Volume per atom and density calculated for crystals of four elements

Calculations with rev-vdW-DF2 in Quantum ESPRESSO give the volume per atom and density of the 14 crystals of four elements listed in the table below. Unlike the other columns, the mean atomic mass is not calculated but follows from the formula alone.

| crystal | structure | volume per atom (Å³) | density (g/cm³) | mean atomic mass (u) |
|---|---|---|---|---|
| CdCuSn2O4 | P4mm | 16.22 | 6.11 | 59.67 |
| AlGa2B3N6 | P3m1 | 10.00 | 3.91 | 23.57 |
| Na2La2SbCl5 | I4/mmm | 33.98 | 3.04 | 62.28 |
| Ga3B3As2N4 | P3m1 | 12.52 | 4.95 | 37.29 |
| VWMo2Te8 | Pmm2 | 25.39 | 7.89 | 120.62 |
| Ge8Te3SeS4 | Cm | 24.20 | 5.02 | 73.19 |
| MgGe2SnO5 | P3m1 | 14.98 | 4.54 | 40.92 |
| In2B2PN3 | Pmm2 | 15.36 | 4.38 | 40.53 |
| ZrPtSe2S2 | P3m1 | 21.82 | 6.45 | 84.73 |
| Re2Mo2Se7S | P3m1 | 19.82 | 8.02 | 95.76 |
| AlAuTeSe | P4/nmm | 23.39 | 7.64 | 107.63 |
| CdPbSeS | P-6m2 | 33.24 | 5.38 | 107.66 |
| Si4Ge3Pb2C3 | P3m1 | 17.98 | 6.01 | 65.06 |
| TaSn2BiO6 | Pmm2 | 16.59 | 7.24 | 72.33 |

On the whole, the mean atomic mass is higher where the volume per atom is larger. This is a tendency, not a strict law. Exceptions exist, and Na2La2SbCl5 and Re2Mo2Se7S provide one. Although Na2La2SbCl5 has the larger volume per atom of the two, 33.98 Å³ against 19.82 Å³, its mean atomic mass of 62.28 u is lower than that of Re2Mo2Se7S, 95.76 u. Averaged over the 3 crystals that contain boron, the volume per atom comes to 12.63 Å³, compared with 22.51 Å³ for the rest.